# The density and mean nearest-neighbour distance of crystals of two elements

For 17 crystals of two elements we have calculated the density and mean nearest-neighbour distance with AM05, using SIESTA 5.4.2, and the results are collected in the following table. One column stands apart: the mean atomic mass is fixed by the formula and is not a result of the calculations.

| crystal | structure | density (g/cm³) | mean nearest-neighbour distance (Å) | mean atomic mass (u) |
|---|---|---|---|---|
| Fe3Au | Cu3Au type | 11.9 | 2.623 | 91.13 |
| AlN | zinc blende | 3.2 | 1.898 | 20.49 |
| NaO | P4_2/mmc | 1.9 | 2.145 | 19.49 |
| InTe | rock salt | 6.8 | 3.099 | 121.21 |
| LaHg | CsCl type | 10.0 | 3.318 | 169.75 |
| HfO2 | P2_1/c | 10.2 | 2.066 | 70.16 |
| ZnO | zinc blende | 5.7 | 1.971 | 40.69 |
| MgCd | Pmma | 5.5 | 3.032 | 68.36 |
| SrCu5 | P6/mmm | 7.3 | 2.565 | 67.56 |
| CdAg | CsCl type | 10.1 | 2.866 | 110.14 |
| PbS | NiAs type | 7.4 | 2.993 | 119.63 |
| TiCu | WC type | 6.7 | 2.651 | 55.71 |
| PbO | rock salt | 10.4 | 2.611 | 111.60 |
| Li2Ga5 | P4/mbm | 5.2 | 2.708 | 51.79 |
| SiGe | P-3m1 | 3.9 | 2.393 | 50.36 |
| NbMo | CsCl type | 9.6 | 2.768 | 94.43 |
| MgSe | zinc blende | 3.2 | 2.599 | 51.64 |

- A higher mean atomic mass mostly goes together with a larger mean nearest-neighbour distance in this table, although some crystals depart from this.
- The tendency does not hold for PbO and MgCd. Here the crystal with the higher mean atomic mass, PbO (111.60 u against 68.36 u), has the smaller mean nearest-neighbour distance: 2.611 Å against 3.032 Å.
- The mean nearest-neighbour distance spans a range from 1.898 Å for AlN up to 3.318 Å for LaHg.